**Comparing crystals of space group P4mm by elastic constant C11, minimum optical phonon frequency, elastic constant C33 and mean nearest-neighbour distance**

Here the calculated elastic constant C11, minimum optical phonon frequency, elastic constant C33 and mean nearest-neighbour distance are shown for 10 crystals of space group P4mm. The values come from MACE-MPA-0 calculations carried out in MACE.

```
crystal       C11 (GPa)  min. optical phonon at Γ (cm⁻¹)  C33 (GPa)  mean nearest-neighbour distance (Å)
Zr2VMoN4            407                               21        354                                 2.11
Co3Ni4Cu3           313                               62        253                                 2.48
Mn2Ni3Pt3           301                               93        284                                 2.59
Fe2Co2Ni3Pt         279                              113        257                                 2.52
MnNi9PdPt           275                               87        265                                 2.54
Fe3Ni3Pt2           255                               90        292                                 2.58
Ga2Fe3Co3Ag2        186                               45        142                                 2.57
Zn3FeNi3Ge          159                               88        152                                 2.52
AlCoNiCu            150                              165        192                                 2.47
AlGaAu               67                               57        120                                 2.58
```

- The elastic constant C33 mostly follows the elastic constant C11, so that a higher elastic constant C11 tends to come with a higher elastic constant C33.
- This does not hold for Co3Ni4Cu3 and Fe3Ni3Pt2. Although Co3Ni4Cu3 has the higher elastic constant C11 of the two (313 GPa against 255 GPa), its elastic constant C33 is lower, at 253 GPa against 292 GPa.
- Looking at the elastic constant C33 column, Zr2VMoN4 comes out on top with 354 GPa and AlGaAu at the bottom with 120 GPa.
- Taken together, the 4 crystals in the table that contain platinum have a mean elastic constant C33 of 274 GPa. For the other crystals, the mean is 202 GPa.